We ran EAM calculations in LAMMPS for 11 point defects in crystals that contain platinum. The table gives the resulting change in volume per atom and distance to the site's neighbours for each of them.

```
crystal   crystal structure                                              defect  change in volume (%)  mean distance to neighbours (Å)
FeNiPt2              P4/mmm                          Pd-doped, cell of 32 atoms                 1.299                           2.6776
AlPt3            Cu3Au type                          Au-doped, cell of 32 atoms                 0.431                           2.7869
Ni2Pt                 P-3m1      25% Ag, −3% biaxial strain in the (0001) plane                 5.950                           2.7009
Cu3Pt            Cu3Au type                                              25% Fe                -0.940                           2.5227
FeNiPdPt               Pmmm                                              25% Co                -1.317                           2.5971
FeNi5Pt2             P4/mmm                                              10% Pd                 2.833                           2.5964
PdPt                 P4/mmm  12.5% Fe, −0.75% biaxial strain in the (001) plane                -1.422                           2.7212
CuPt                   R-3m                                              25% Ag                 5.867                           2.6768
CoNiPt                 P3m1                                            11.1% Cu                 0.189                           2.5830
Fe6NiPt               Fm-3m                          Cu-doped, cell of 32 atoms                 0.299                           2.5630
Pt                      fcc                          Cu-doped, cell of 27 atoms                -1.138                           2.7370
```

Sorting by change in volume per atom leaves the distance to the site's neighbours without a clear pattern. The largest distance to the site's neighbours belongs to Au-doped AlPt3 and the smallest distance to the site's neighbours to Cu3Pt with 25% Fe, with 2.7869 Å and 2.5227 Å respectively.